## Crystals of the CsCl type compared by density, Fermi velocity and lattice parameter a

The following table gives calculated density, Fermi velocity and lattice parameter a for 9 crystals of the CsCl type. The calculations used LDA and were carried out in GPAW.

| crystal | density (g/cm³) | mean Fermi velocity (×10⁵ m/s) | a (Å) |
|---|---|---|---|
| ZnCo | 9.4 | 2.153 | 2.80 |
| ZnIr | 16.4 | 4.743 | 2.96 |
| IrSi | 14.1 | 3.394 | 2.96 |
| GaRh | 10.9 | 4.839 | 2.98 |
| NiSn | 9.7 | 6.156 | 3.12 |
| HfRh | 14.2 | 5.781 | 3.21 |
| ScPd | 7.5 | 6.220 | 3.23 |
| LuPd | 12.4 | 8.087 | 3.35 |
| LuAu | 15.1 | 7.280 | 3.44 |

The highest Fermi velocity in the table belongs to LuPd, and the lowest Fermi velocity belongs to ZnCo. The table shows a positive tendency between Fermi velocity and lattice parameter a. A higher Fermi velocity mostly comes with a larger lattice parameter a. NiSn and HfRh go against this tendency. The Fermi velocity of NiSn (6.156 ×10⁵ m/s) is higher than that of HfRh (5.781 ×10⁵ m/s), yet its lattice parameter a (3.12 Å) is smaller than the lattice parameter a of HfRh (3.21 Å).